**Calculated values: work function, mean nearest-neighbour distance and density of states near the Fermi level of films with (111) faces**

The table lists the calculated work function, mean nearest-neighbour distance and density of states near the Fermi level of 11 films with (111) faces, obtained with PBEsol in VASP 6.6.1.

| crystal | crystal structure | film | work function (eV) | mean nearest-neighbour distance (Å) | DOS within 0.2 eV of the Fermi level (states/eV per atom) |
|---|---|---|---|---|---|
| Be2B(111) | antifluorite | 13.2 Å | 4.5 | 1.95 | 0.4 |
| Rb2WCl6(111) | Fm-3m | 17.0 Å | 4.0 | 2.60 | 1.2 |
| Ni3Cu2Si4(111) | – | 9 Å, Cu at the surface | 4.3 | 2.24 | 0.4 |
| Ni3Sn(111) | Cu3Au type | 8.5 Å | 4.8 | 2.52 | 1.3 |
| Cu(111) | fcc | 10.3 Å | 4.9 | 2.51 | 0.3 |
| Ni3Bi2As4(111) | – | 10 Å, Bi at the surface | 4.0 | 2.51 | 0.6 |
| MgZr3(111) | Cu3Au type | 5.1 Å | 4.0 | 2.93 | 1.5 |
| Nb7Mo2(111) | – | 8 Å, Mo at the surface | 4.3 | 2.63 | 1.0 |
| Fe3Pd(111) | Cu3Au type | 4.2 Å | 4.8 | 2.44 | 1.3 |
| Ag(111) | fcc | 18.7 Å | 4.5 | 2.85 | 0.3 |
| Ni3Ge(111) | Cu3Au type | 4.1 Å | 5.0 | 2.44 | 1.5 |

For these crystals, density of states near the Fermi level and mean nearest-neighbour distance are not clearly related.